For 7 crystals that contain vanadium we calculated the shear modulus and elastic constant C11 with WC, running SIESTA 5.4.2, and the results are summarised below.

| crystal | shear modulus (GPa) | C11 (GPa) |
|---|---|---|
| VZn3 (Cu3Au type) | 80.46 | 212 |
| HfVF6 (Fm-3m) | 29.17 | 233 |
| VFeSb (half-Heusler) | 49.65 | 301 |
| VH2 (fluorite) | 100.57 | 318 |
| VMn (CsCl type) | 131.10 | 541 |
| VN (WC type) | 273.42 | 659 |
| VN (rock salt) | 170.73 | 671 |

At the top end, VN (WC type) reaches a shear modulus of 273.42 GPa, and at the bottom end HfVF6 has 29.17 GPa. The elastic constant C11 generally follows the shear modulus: where one is higher, the other is usually higher. One exception is VZn3, whose shear modulus of 80.46 GPa is higher than the 29.17 GPa of HfVF6, whilst its elastic constant C11, 212 GPa, is lower than 233 GPa.